## Density of states near the Fermi level and maximum atomic spin moment of point defects in crystals that contain cobalt

For 13 point defects in crystals that contain cobalt, the density of states near the Fermi level and maximum atomic spin moment were calculated with PBE, using GPAW 26.7.0. The results are given in the following table.

\begin{tabular}{lrrrr}
\hline
crystal & crystal structure & defect & DOS within 0.4 eV of the Fermi level (states/eV per atom) & max. spin moment of an atom (μB) \\
\hline
Al6Co5Ru & P4/mmm & Mn-doped, cell of 24 atoms & 0.5 & 2.1 \\
TaCo2 & cubic Laves & 12.5\% Mo & 1.5 & 0.4 \\
TaNbCo6 & P4/mmm & Nb vacancy, cell of 31 atoms & 1.0 & 1.1 \\
FeCo3S8 & R-3 & P-doped, cell of 24 atoms & 0.4 & 0.8 \\
CoTe2 & Pnnm & Zn-doped, cell of 24 atoms & 0.7 & 0.0 \\
Co2Cu2SbAs & P4mm & Cu-on-Sb antisite, cell of 24 atoms & 0.7 & 0.0 \\
Co6WMo & P-6m2 & 16.7\% Ni & 1.0 & 0.3 \\
ScCoSn & Fmmm & 25\% Ni & 0.9 & 0.1 \\
Co & fcc & 12.5\% Ru & 1.4 & 1.9 \\
CaCo2P2 & I4/mmm & P vacancy, cell of 24 atoms & 0.7 & 0.5 \\
CoNi2S4 & I4\_1/amd & Bi-doped, cell of 28 atoms & 0.6 & 0.5 \\
Fe2CoPt & Pmm2 & Ag-doped, cell of 24 atoms & 0.7 & 2.8 \\
CoSe2 & Pa-3 & 12.5\% Cl & 0.6 & 0.7 \\
\hline
\end{tabular}

No clear connection between the density of states near the Fermi level and the maximum atomic spin moment is apparent in these data.